The table below lists the mean nearest-neighbour distance and density of states near the Fermi level of 9 crystals that contain palladium, as calculated with LDA in VASP 6.6.1.

| crystal | structure | mean nearest-neighbour distance (Å) | DOS within 0.2 eV of the Fermi level (states/eV per atom) |
|---|---|---|---|
| Ag2AuPd3 | Amm2 | 2.75 | 0.482 |
| InCuPd2 | P4/mmm | 2.71 | 0.217 |
| Ag3Pd2 | P4/mmm | 2.71 | 0.311 |
| Pd3Sn | P-6m2 | 2.69 | 0.735 |
| PdSi | CsCl type | 2.61 | 0.333 |
| Pd2SiGe | P2_1 | 2.46 | 0.292 |
| PdPtSi | P-62m | 2.43 | 0.177 |
| PdPtSe2 | R3m | 2.42 | 0.529 |
| PdPtSi2 | Pmc2_1 | 2.41 | 0.248 |

The highest density of states near the Fermi level in the table belongs to Pd3Sn (0.735 states/eV per atom). The lowest belongs to PdPtSi (0.177 states/eV per atom). From these data, no systematic connection between mean nearest-neighbour distance and density of states near the Fermi level can be identified. PdPtSi and PdPtSe2 have almost equal mean nearest-neighbour distances, 2.43 Å and 2.42 Å. Their densities of states near the Fermi level, however, are clearly different: 0.177 states/eV per atom and 0.529 states/eV per atom. A mean density of states near the Fermi level of 0.263 states/eV per atom is obtained for the 4 crystals that contain silicon, against 0.455 states/eV per atom for all others.